# Density and effective hole mass of crystals of space group R3c

We calculated the density and effective hole mass of 7 crystals of space group R3c with LDA, using VASP. The results are summarized in the table.

| crystal | density (g/cm³) | hole mass (mₑ) |
|---|---|---|
| AlGaS3 | 3.73 | 0.587 |
| ScAlO3 | 4.19 | 1.074 |
| GaInS3 | 4.81 | 0.598 |
| AlGaO3 | 5.40 | 1.447 |
| AlInO3 | 6.33 | 2.716 |
| GdGaO3 | 8.41 | 1.904 |
| LuGaO3 | 8.96 | 4.000 |

- The density ranges from 3.73 g/cm³ for AlGaS3 to 8.96 g/cm³ for LuGaO3.
- On the whole, the density and the effective hole mass rise together: a higher density mostly goes with a larger effective hole mass.
- One exception is GaInS3. Its density of 4.81 g/cm³ is higher than the 4.19 g/cm³ of ScAlO3, but its effective hole mass, 0.598 mₑ, is smaller than that of ScAlO3, 1.074 mₑ.
- Taking only the 4 crystals that contain aluminium, the density averages 4.91 g/cm³. The remaining crystals average 7.39 g/cm³.